Results for point defects in crystals that contain boron: maximum atomic spin moment and gap between filled and empty levels

For this part of the work we calculated the maximum atomic spin moment and gap between filled and empty levels of 9 point defects in crystals that contain boron, using r2SCAN as implemented in VASP 6.6.1, and the results are collected in the table below. Structural relaxation had already been carried out with PBEsol before these values were calculated.

```
crystal     crystal structure                                                                               defect  max. spin moment of an atom (μB)  gap between filled and empty levels (eV)
B4C                      R-3m                                    B vacancy (next to 5 B and 1 C), cell of 29 atoms                             0.144                                      0.00
B2SbAs                    R3m                                                         As vacancy, cell of 27 atoms                             0.237                                      0.00
AlBN2                    P3m1                  B vacancy, −1% biaxial strain in the (0001) plane, cell of 35 atoms                             0.487                                      0.08
Al3BN4                  P-42m  Al vacancy (site 2 of 2), +2.4% biaxial strain in the (001) plane, cell of 31 atoms                             0.469                                      0.66
BaGaBH2O3              P6_3/m                                                                               25% Ge                             0.236                                      0.78
BPO4                      I-4                                                          P vacancy, cell of 29 atoms                             0.171                                      1.07
CsBe2BO3F2                R32                                                          F vacancy, cell of 35 atoms                             0.142                                      1.08
KBe2BO3F2                 R32                                                           Si-doped, cell of 36 atoms                             0.268                                      2.53
LiBO2                   I-42d                                                     H interstitial, cell of 33 atoms                             0.376                                      3.01
```

Within this set, the gap between filled and empty levels does not follow the maximum atomic spin moment in any recognisable way. For the rest of the table the mean gap between filled and empty levels is 0.18 eV, whereas for the 5 crystals that contain oxygen it is 1.69 eV.